# The formation energy and volume per atom of crystals that contain germanium

We calculated the formation energy and volume per atom of 10 crystals that contain germanium with PBEsol in VASP, and the results are listed below. The mean atomic mass is fixed by the formula, so it is not a calculated result like the rest.

| crystal | formation energy (eV/atom) | volume per atom (Å³) | mean atomic mass (u) |
|---|---|---|---|
| Si5Ge6Sn (P-4m2) | 0.04 | 22.6 | 57.91 |
| Au2GeS3 (Cc) | -0.07 | 21.6 | 93.79 |
| Cu2GeSe3 (Cc) | -0.23 | 21.2 | 72.77 |
| V4GeSn3 (P2/m) | 0.26 | 19.0 | 79.07 |
| SiGe2SnO8 (P3) | -1.87 | 18.4 | 35.00 |
| YNiGe3 (Cmmm) | -0.66 | 17.5 | 73.10 |
| La2Ru6SiGe3 (P-6m2) | -0.48 | 16.9 | 94.18 |
| RbKGeF6 (P3m1) | -2.78 | 15.0 | 34.58 |
| Ni3Pt3SiGe2 (Pm) | -0.47 | 13.3 | 103.85 |
| Si2GeN4 (P2_1/m) | -0.90 | 11.1 | 26.40 |

The formation energy and the volume per atom mostly go up together in this table: a higher formation energy usually comes with a larger volume per atom. Ni3Pt3SiGe2 goes against this: its formation energy is higher than that of SiGe2SnO8 (-0.47 eV/atom against -1.87 eV/atom), yet its volume per atom is smaller (13.3 Å³ against 18.4 Å³). Looking down the volume per atom column, the largest value belongs to Si5Ge6Sn (22.6 Å³) and the smallest to Si2GeN4 (11.1 Å³). On average, the volume per atom is 20.0 Å³ for the 3 crystals that contain tin and 16.7 Å³ for the rest. Calculations of this kind do not tell us whether all of these crystals can actually be made. Some of them exist only on paper.